# Calculated maximum atomic spin moment and band gap on the k-point mesh of crystals that contain cobalt

We calculated the maximum atomic spin moment and band gap on the k-point mesh of 13 crystals that contain cobalt with r2SCAN, using VASP. The values are collected below. Structures come from an earlier relaxation with PBE+U. A gap below 0.1 eV counts as zero. Unlike the other columns, the mean atomic mass needs no calculation and follows from the formula.

```
crystal             max. spin moment of an atom (μB)  mean atomic mass (u)  gap on the k-point mesh (eV)
Cs2Co2Si2O7 (Pnn2)                               2.6                 42.45                           1.7
Mn3Co9O16 (P-4m2)                                4.3                 33.97                           1.0
LiCoPbF6 (P321)                                  3.2                 43.01                           0.8
Mn4CdCo3O12 (Im-3)                               3.5                 35.05                           0.0
K2TiCo3F12 (R-3m)                                2.8                 29.49                           1.0
NaTi4Co3O12 (Immm)                               2.0                 29.16                           0.0
CoTeO2F2 (C2/c)                                  2.7                 42.75                           1.4
BaCo2Si2O8 (P1)                                  3.0                 33.80                           0.7
Co2Ag2Ge2O7 (Ama2)                               2.6                 45.45                           0.4
FeCo2O4 (Imma)                                   4.1                 33.96                           0.3
RbZn3CoF9 (P1)                                   2.8                 36.54                           1.8
YZn3CoO6 (R3m)                                   1.9                 40.00                           0.0
LuCo6AgO8 (R-3)                                  2.5                 47.78                           0.6
```

The mean band gap on the k-point mesh is 1.2 eV for the 4 crystals that contain fluorine and 0.5 eV for all others. We see no clear link between the band gap on the k-point mesh and the maximum atomic spin moment among these crystals.